Calculations with revTPSS, carried out in VASP, provided the mean nearest-neighbour distance, density and band gap of the 11 crystals that contain selenium given in the table.

```
crystal	mean nearest-neighbour distance (Å)	density (g/cm³)	band gap (eV)
NaLiSe (half-Heusler)	2.7804	2.7	2.818
MgSe (rock salt)	2.7395	4.2	2.070
BaSe (rock salt)	3.3171	4.9	2.050
Pd2TeSe2S (P2_1)	2.3810	6.2	0.878
TeSe2 (P4_32_12)	2.6016	5.1	0.602
PdSeS (Pca2_1)	2.2883	5.8	0.165
CuSe (rock salt)	2.5332	7.3	0.000
Sn4Se3S (P4/mmm)	2.9401	5.9	0.000
GeSe (rock salt)	2.7581	6.0	0.000
Cd2SeS (R-3m)	2.7675	6.5	0.000
MgSnSe2 (P4/mmm)	2.8862	5.2	0.000
```

Where the band gap is larger, the density is mostly lower. One deviation from the trend is found when Pd2TeSe2S is compared with MgSnSe2: with a larger band gap (0.878 eV against 0.000 eV), Pd2TeSe2S nevertheless has a density that is higher (6.2 g/cm³ against 5.2 g/cm³).